This table covers formation energy and effective electron mass for 6 crystals that contain silicon. The numbers come from calculations. They were run in Quantum ESPRESSO 7.5 with PBE. The atomic mass values are not results of the calculations. They follow from the composition in the formula.

| crystal | structure | formation energy (eV/atom) | mean atomic mass (u) | electron mass (mₑ) |
|---|---|---|---|---|
| Si4SnC5 | Cm | −0.006 | 29 | 0.30 |
| Si4PbC5 | R3m | 0.248 | 38 | 0.37 |
| Hf4Ni4Si3Ge | P-43m | −0.769 | 92 | 0.64 |
| SiO2 | P4_12_12 | −2.800 | 20 | 0.54 |
| SnSiO4 | P2_1 | −2.023 | 35 | 0.60 |
| Li8SiGeO8 | Amm2 | −2.167 | 16 | 0.66 |

The top value of the formation energy belongs to Si4PbC5: 0.248 eV/atom. The bottom value belongs to SiO2: −2.800 eV/atom. There is a trend here. Where the formation energy is higher, the mean atomic mass is mostly higher as well. An exception is Si4SnC5 compared with Hf4Ni4Si3Ge. Its formation energy is higher: −0.006 eV/atom versus −0.769 eV/atom. Its mean atomic mass is lower: 29 u versus 92 u. The mean formation energy is −2.330 eV/atom for the 3 crystals that contain oxygen. It is −0.176 eV/atom for the remaining ones.